### Crystals of space group Imm2: maximum zone-centre phonon frequency without LO shift and density

The maximum zone-centre phonon frequency without LO shift and density of 10 crystals of space group Imm2 in this table come from PET-OMAD-S calculations in UPET 0.3.1. The atomic mass column is taken from the chemical formula alone.

```
crystal     mean atomic mass (u)  max. phonon at Γ, no LO shift (cm⁻¹)  density (g/cm³)
BeCd2SeS2                     63                                   501            4.788
Si2SnC3                       35                                   873            4.092
Hf3C3N8                       49                                  1356            8.039
B3P2N                         18                                   976            3.152
Ga2BAs2P                      55                                   612            4.999
Mg5TeSe4                      57                                   300            3.419
Al3Sb2As                      67                                   338            4.110
AlCuPt                        95                                   281           11.831
GeBi2Te2S2                   116                                   295            6.654
Mg3Se2S                       44                                   324            2.923
```

Hf3C3N8 has the highest maximum zone-centre phonon frequency without LO shift in the table, 1356 cm⁻¹, and AlCuPt the lowest, 281 cm⁻¹. Crystals with a higher maximum zone-centre phonon frequency without LO shift mostly have a lower mean atomic mass.

BeCd2SeS2 does not fit this trend. Its maximum zone-centre phonon frequency without LO shift is higher than that of Mg3Se2S (501 cm⁻¹ against 324 cm⁻¹), yet its mean atomic mass is higher (63 u against 44 u). Mg5TeSe4 and GeBi2Te2S2 have nearly the same maximum zone-centre phonon frequency without LO shift, 300 cm⁻¹ and 295 cm⁻¹, but their mean atomic mass differs clearly: 57 u against 116 u.